## Calculation record: lattice parameter a, minimum optical phonon frequency and maximum zone-centre phonon frequency without LO shift of crystals of space group P3_221

The following table holds the lattice parameter a, minimum optical phonon frequency and maximum zone-centre phonon frequency without LO shift of 6 crystals of space group P3_221. The values come from calculations in the unnamed plane-wave code with r2SCAN.

```
crystal  a (Å)  min. optical phonon at Γ (cm⁻¹)  max. phonon at Γ, no LO shift (cm⁻¹)
HgTe      4.68                            20.79                                176.78
HgSe      4.41                            29.82                                227.28
SnO2      5.28                           100.62                                795.48
GeO2      4.99                           120.87                                944.03
SiO2      4.92                           129.10                               1163.59
CO2       4.02                           210.05                               1193.10
```

Ordering the crystals by maximum zone-centre phonon frequency without LO shift gives no recognisable order in the lattice parameter a.